# Calculated band gaps for crystals that contain gallium

The table below covers 13 crystals that contain gallium. Its columns give the band gaps. None of these values was measured. They come from PBE calculations in Quantum ESPRESSO 7.5. The mean atomic mass is listed for comparison. It is worked out from the formula alone.

\begin{tabular}{lrr}
\hline
crystal & band gap (eV) & mean atomic mass (u) \\
\hline
Sc3Al3Ga2N8 (P3m1) & 2.6 & 29 \\
Al3Ga2BP6 (P3m1) & 0.6 & 35 \\
YGaBN3 (P3m1) & 1.3 & 35 \\
ScGaN2 (Pmc2\_1) & 2.4 & 36 \\
AlGa3Ag4O8 (P-3m1) & 0.8 & 50 \\
GaP (rock salt) & 0.0 & 50 \\
SrLuGaO4 (I4mm) & 3.5 & 57 \\
AlGaCu2Se4 (I-4) & 0.4 & 67 \\
Al2GaSb2As (P3m1) & 0.2 & 74 \\
Ga5InAs6 (Cm) & 0.0 & 76 \\
GaRu (CsCl type) & 0.0 & 85 \\
GaIn3Sb2As2 (R3m) & 0.0 & 101 \\
GaPb (I-4m2) & 0.0 & 138 \\
\hline
\end{tabular}

In most cases a higher mean atomic mass goes with a smaller band gap. Take SrLuGaO4 and Al3Ga2BP6. The mean atomic mass of SrLuGaO4 is higher, 57 u against 35 u. But its band gap is larger, 3.5 eV against 0.6 eV. The mean band gap is 2.1 eV for the 3 crystals that contain nitrogen. It is 0.6 eV for all the others. As a rule, band gaps calculated with PBE fall short of measured band gaps.